### Table of density and elastic constant C44 for crystals of space group P3m1

Listed here are 8 crystals of space group P3m1 together with their density and elastic constant C44, which were obtained from PET-OMat-S calculations in UPET. The column of mean atomic masses is derived from the formulas rather than computed.

| crystal | density (g/cm³) | C44 (GPa) | mean atomic mass (u) |
|---|---|---|---|
| HfNbMo2C2 | 9.778 | 68.7 | 81.22 |
| AlGaBiSb | 5.564 | 20.3 | 106.86 |
| B2PN | 3.140 | 162.9 | 16.65 |
| Zn3Cd3TeS5 | 4.641 | 14.7 | 68.44 |
| Al6Ni2CuPt | 6.048 | 72.6 | 53.79 |
| Co5Ni4Ag | 9.145 | 55.0 | 63.73 |
| AlB3P2N2 | 3.076 | 68.5 | 18.67 |
| Ni2AuPtSi2 | 10.992 | 39.8 | 94.27 |

The lowest elastic constant C44 is found for Zn3Cd3TeS5 (14.7 GPa), the highest elastic constant C44 for B2PN (162.9 GPa). In most cases, a higher mean atomic mass goes together with a lower elastic constant C44. This does not hold for HfNbMo2C2 compared with Co5Ni4Ag. With a higher mean atomic mass, 81.22 u versus 63.73 u, HfNbMo2C2 nonetheless has a higher elastic constant C44, 68.7 GPa versus 55.0 GPa.